Net spin moment per atom and volume per atom, computed for crystals that contain gadolinium

Calculations with PBE+U in VASP 6.6.1 gave the net spin moment per atom and volume per atom of 12 crystals that contain gadolinium shown in the table.

| crystal | structure | net moment per atom (μB) | volume per atom (Å³) |
|---|---|---|---|
| Ca2GdTaO6 | P2_1/c | 0.700 | 13.63 |
| Gd3YO6 | R-3 | 0.000 | 15.91 |
| Ba3Gd2WO9 | Immm | 0.933 | 16.50 |
| GdNi4Pb2 | I4/mcm | 1.030 | 17.48 |
| GdPtSi2 | Immm | 0.004 | 18.45 |
| Gd3Al8Rh3 | Immm | 1.564 | 18.93 |
| Gd6Al4Pt13 | Im-3m | 1.872 | 19.17 |
| Gd2MgSi2 | P4/mbm | 0.000 | 22.39 |
| Gd3Hg6Ge5 | Pmmn | 0.520 | 23.51 |
| Ba2Gd3Al9 | R3m | 1.592 | 23.86 |
| GdMgSn | Pnma | 2.553 | 26.11 |
| GdTeF | Pnma | 0.000 | 26.41 |

Volume per atom ranges from 13.63 Å³ for Ca2GdTaO6 to 26.41 Å³ for GdTeF. Across the listed crystals, volume per atom and net spin moment per atom vary without a clear connection. Mean volume per atom: 15.35 Å³ for the 3 crystals that contain oxygen, 21.81 Å³ for the rest.